# Crystals of space group I2_12_12_1 that contain selenium compared by effective hole mass and lattice parameter b

The table lists the effective hole mass and lattice parameter b of 9 crystals of space group I2_12_12_1 that contain selenium, calculated with PBEsol in VASP 6.6.1.

\begin{tabular}{lrr}
\hline
crystal & hole mass (mₑ) & b (Å) \\
\hline
CuBSeS & 0.61 & 5.2049 \\
TiSeS & 0.77 & 5.5056 \\
LiGaSeS & 0.51 & 5.7742 \\
MgCdSeS & 0.44 & 5.8670 \\
GaAgSeS & 0.24 & 5.8725 \\
SnSeS & 0.44 & 5.8755 \\
Cd2SeS & 0.20 & 5.9625 \\
AlAgTeSe & 0.31 & 6.1821 \\
MgCdTeSe & 0.30 & 6.2405 \\
\hline
\end{tabular}

The largest lattice parameter b belongs to MgCdTeSe, at 6.2405 Å, and the smallest lattice parameter b to CuBSeS, at 5.2049 Å. As a tendency, the effective hole mass is smaller where the lattice parameter b is larger. An exception: AlAgTeSe has a larger lattice parameter b than GaAgSeS (6.1821 Å against 5.8725 Å), and still its effective hole mass of 0.31 mₑ is larger than that of GaAgSeS, 0.24 mₑ. Compare MgCdTeSe with Cd2SeS as well. The lattice parameter b of MgCdTeSe is larger (6.2405 Å versus 5.9625 Å), while its effective hole mass is larger (0.30 mₑ versus 0.20 mₑ), which is another exception. Split the table: 3 crystals contain cadmium, with a mean lattice parameter b of 6.0233 Å. The others average 5.7358 Å. Some of these crystals exist only on paper, and calculations like these do not show which can be made.